## Volume per atom and band gap, computed for crystals of space group R-3

Values of volume per atom and band gap for 10 crystals of space group R-3 are given below. They were computed with VASP using PBEsol. The column for mean atomic mass is computed from the formula alone.

| crystal | volume per atom (Å³) | mean atomic mass (u) | band gap (eV) |
|---|---|---|---|
| Li8ZrO6 | 8.8 | 16 | 4.959 |
| La4Al3GaO12 | 11.0 | 45 | 4.126 |
| RbSn2N3O12 | 11.1 | 31 | 2.580 |
| La2MnNiO6 | 11.3 | 49 | 0.423 |
| Al10CoW | 14.8 | 43 | 0.000 |
| NbAl10Co | 15.2 | 35 | 0.000 |
| ScCu3Se3 | 17.8 | 68 | 0.734 |
| LiW6Se8 | 19.8 | 116 | 0.000 |
| NiMo6Te8 | 22.6 | 110 | 0.000 |
| Ba3Ag2 | 38.9 | 126 | 0.000 |

A larger volume per atom mostly goes with a higher mean atomic mass. The tendency does not hold for NbAl10Co compared with La4Al3GaO12. Although NbAl10Co has the larger volume per atom (15.2 Å³, against 11.0 Å³ for La4Al3GaO12), its mean atomic mass of 35 u is lower than the 45 u of La4Al3GaO12. Volume per atom: maximum 38.9 Å³ for Ba3Ag2, minimum 8.8 Å³ for Li8ZrO6. The 4 crystals that contain oxygen have a mean volume per atom of 10.6 Å³. For the others, the mean is 21.5 Å³.